The density and mean nearest-neighbour distance of 7 crystals that contain hafnium were calculated with PET-OMat-S, using UPET, and are collected in the table. Mean atomic masses were determined from the formulas and are not computed results.

```
crystal     structure  density (g/cm³)  mean nearest-neighbour distance (Å)  mean atomic mass (u)
Hf3SiO8          Amm2              8.7                               1.9166                  57.6
Sr3HfTi2O9     P4/mmm              5.8                               2.1432                  45.4
Ba3HfTi2O9     P4/mmm              6.7                               2.1877                  55.3
Hf3N2             R3m             13.4                               2.2502                 112.7
HfVMn            Imma             10.4                               2.6435                  94.8
HfGa4           Im-3m              6.3                               2.7006                  91.5
Hf2SiPb        Pmn2_1             11.6                               2.7141                 148.1
```

The smallest mean nearest-neighbour distance in the table is that of Hf3SiO8 (1.9166 Å), and the largest mean nearest-neighbour distance is that of Hf2SiPb (2.7141 Å). Across the table, mean atomic mass and mean nearest-neighbour distance tend to increase together: crystals with a higher mean atomic mass mostly have a larger mean nearest-neighbour distance. The tendency does not hold for Hf3N2 relative to HfGa4: with 112.7 u against 91.5 u, Hf3N2 has the higher mean atomic mass, but its mean nearest-neighbour distance of 2.2502 Å is smaller than that of HfGa4, 2.7006 Å.